Calculations with vdW-DF, carried out in SIESTA, yielded the work function and density of states near the Fermi level of the 8 films that contain tungsten shown in the table. The crystal structures had previously been relaxed with PBEsol.

| crystal | crystal structure | film | work function (eV) | DOS within 0.2 eV of the Fermi level (states/eV per atom) |
|---|---|---|---|---|
| NbWMo(001) | – | 10 Å, Mo at the surface | 3.382 | 1.489 |
| TaNbW(001) | – | 10 Å, Ta at the surface | 3.267 | 1.135 |
| Nb2W(001) | – | 10 Å, Nb at the surface | 3.134 | 1.325 |
| Ta2WCN2(010) | Amm2 | 4.4 Å | 3.920 | 0.875 |
| WMo(010) | Cmmm | 8.9 Å | 4.408 | 0.874 |
| WMoC(11-20) | P3m1 | 6.1 Å | 3.995 | 0.822 |
| NbWSi(001) | – | 10 Å, Si at the surface | 4.605 | 0.599 |
| Ni4W(110) | I4/m | 8.0 Å | 4.053 | 1.138 |

As a rule, crystals whose work function is larger have a lower density of states near the Fermi level. The tendency is not followed by Ni4W(110) and Ta2WCN2(010). Although the work function of Ni4W(110) is larger (4.053 eV against 3.920 eV), its density of states near the Fermi level is higher than that of Ta2WCN2(010) (1.138 states/eV per atom against 0.875 states/eV per atom). The work function ranges from 3.134 eV for Nb2W(001) to 4.605 eV for NbWSi(001). The mean work function is 3.597 eV among the 4 crystals that contain niobium and 4.094 eV among the others.